Calculations with MACE-MPA-0+D3(BJ) in MACE 0.3.16 gave the energy above the bulk and mean nearest-neighbour distance shown here. The set covers 10 sheets that contain oxygen.

| crystal | form | energy above the bulk (J/m²) | mean nearest-neighbour distance (Å) |
|---|---|---|---|
| Al2Si4O11 | 2 layers | 0.23 | 1.64 |
| CrTeO6 | 2 layers | 0.22 | 1.74 |
| Hg2SiO4 | 2 layers | 0.70 | 1.76 |
| Ge3Sb2O9 | single layer | 0.72 | 1.79 |
| As2O3 | single layer | 0.43 | 1.81 |
| Hg4TeSO8 | 2 layers | 0.70 | 1.82 |
| Nb2O5 | single layer | 0.49 | 1.86 |
| Sb2S2O | 2 layers | 0.67 | 2.42 |
| BiClO | 2 layers | 0.37 | 2.57 |
| Bi4BrCl3O4 | 2 layers | 0.35 | 2.58 |

In this set, the mean nearest-neighbour distance does not follow the energy above the bulk.